# Crystals that contain aluminium: volume per atom and formation energy

This table holds calculated volume per atom and formation energy for 15 crystals that contain aluminium. The method was PBEsol, and the program was Quantum ESPRESSO. Not all of these crystals are necessarily possible to make, which these calculations cannot show, and some exist only on paper.

| crystal | structure | volume per atom (Å³) | formation energy (eV/atom) |
|---|---|---|---|
| AlB3AsN3 | Cm | 10.42 | -0.553 |
| Sc2AlIn2N5 | C2/m | 11.18 | -0.967 |
| AlGaCO | P3m1 | 11.95 | -0.744 |
| AlCo2Si2 | P-3m1 | 12.01 | -0.595 |
| SrLiAlF6 | P312 | 12.71 | -3.596 |
| Al8CoCuRh2Ru4 | Cmmm | 12.94 | -0.723 |
| Al2CoCu | R3m | 12.95 | 0.005 |
| Al4CuRu | C2/m | 13.83 | -0.360 |
| Al5Pt | P4/mmm | 15.57 | -0.312 |
| CaLiAlAg | F-43m | 19.23 | -0.172 |
| Al2InAsP2 | Imm2 | 22.69 | -0.407 |
| Al6SbAs3P2 | P31m | 22.91 | -0.416 |
| AlPSe4 | I-4 | 25.35 | -0.354 |
| AlGaSbAs | Pmm2 | 25.68 | -0.215 |
| Al2PBr | Pmn2_1 | 26.73 | -0.307 |

Al2PBr has the largest volume per atom in the table, 26.73 Å³. The smallest belongs to AlB3AsN3, with 10.42 Å³. Formation energy and volume per atom tend to rise together in this table. The tendency fails for Al2CoCu and Al6SbAs3P2: formation energy 0.005 eV/atom against -0.416 eV/atom, volume per atom 12.95 Å³ against 22.91 Å³. The crystal with the higher formation energy, Al2CoCu, has the smaller volume per atom. The 4 crystals that contain phosphorus have a mean volume per atom of 24.42 Å³, the others one of 14.41 Å³. For Al5Pt and Al2PBr the formation energies are nearly equal, -0.312 eV/atom and -0.307 eV/atom, while the volumes per atom differ clearly, 15.57 Å³ and 26.73 Å³.